**Results for point defects in crystals that contain zinc: outward shift of the neighbours, defect formation energy, maximum atomic spin moment and maximum gap near the Fermi level**

For 8 point defects in crystals that contain zinc, the table gives the outward shift of the neighbours, defect formation energy, maximum atomic spin moment and maximum gap near the Fermi level. These are calculated values, obtained with r2SCAN in the unnamed plane-wave code.

| crystal | crystal structure | defect | mean outward shift of neighbours (Å) | defect formation energy (eV) | max. spin moment of an atom (μB) | max. gap near the Fermi level (eV) |
|---|---|---|---|---|---|---|
| ZnCd4Te4Se | I-4m2 | Te-on-Cd antisite (next to 2 Se and 2 Te), cell of 30 atoms | 0.14 | 2.9 | 0.68 | 0.344 |
| ZnHg2TeS2 | Imm2 | Te-on-Zn antisite, cell of 30 atoms | 0.56 | 3.2 | 0.00 | 0.304 |
| ZnH2O2 | – | H vacancy, sheet, cell of 34 atoms | 0.10 | 2.9 | 0.41 | 2.712 |
| Zn2SiO4 | I-42d | Zn vacancy, cell of 27 atoms | 0.11 | 7.2 | 0.20 | 3.482 |
| ZnCdSn2O6 | R3 | Cd vacancy, cell of 39 atoms | 0.07 | 6.5 | 0.37 | 1.904 |
| MgZnO2 | R-3m | Zn vacancy, cell of 31 atoms | 0.11 | 5.4 | 0.29 | 3.152 |
| MgZnSiO4 | Imma | Zn vacancy, cell of 27 atoms | 0.09 | 5.4 | 0.20 | 3.447 |
| MgZn3Cd2O6 | Cm | Cd vacancy (site 2 of 2), cell of 35 atoms | 0.05 | 5.2 | 0.33 | 1.127 |

If you sort the crystals by maximum gap near the Fermi level, the defect formation energy mostly increases along with it, though a few crystals break the pattern. The trend does not hold for the H vacancy in ZnH2O2 and the Cd vacancy in MgZn3Cd2O6. With 2.712 eV against 1.127 eV, the H vacancy in ZnH2O2 has the larger maximum gap near the Fermi level, and still its defect formation energy, at 2.9 eV, is lower than that of the Cd vacancy in MgZn3Cd2O6, at 5.2 eV.

These are neutral defects, and the energies assume that atoms are exchanged with the pure elements.